The Young's modulus, transverse speed of sound and elastic constant C44 of crystals of space group Fm-3m

For 11 crystals of space group Fm-3m, the Young's modulus, transverse speed of sound and elastic constant C44 were calculated with PET-MAD-S 1.6, using UPET 0.3.1. The results are collected in the table that follows.

```
crystal,Young's modulus (GPa),transverse speed of sound (km/s),C44 (GPa)
Rb2PtI6,16,1.097,8
BaSrIn6,50,1.770,24
Cs2NaLaCl6,26,1.792,8
InPd7,116,1.909,63
Cs2NaYCl6,31,1.995,10
Ba2MgWSe6,66,2.045,23
Cs2NaScCl6,37,2.193,13
LuYCl6,45,2.495,8
Rh7Sn,293,3.059,147
Ba2CaMoO6,167,3.407,53
Y6AlGaC2,157,3.722,61
```

- The spread in Young's modulus is bounded by Rb2PtI6, at 16 GPa, and Rh7Sn, at 293 GPa.
- A higher elastic constant C44 usually goes along with a higher Young's modulus, although the pattern is not strict.
- The trend fails for InPd7 against Ba2CaMoO6: InPd7 leads in elastic constant C44 (63 GPa against 53 GPa), but its Young's modulus is lower (116 GPa against 167 GPa).
- A mean Young's modulus of 35 GPa is found for the 4 entries that contain chlorine, compared with 124 GPa for the rest.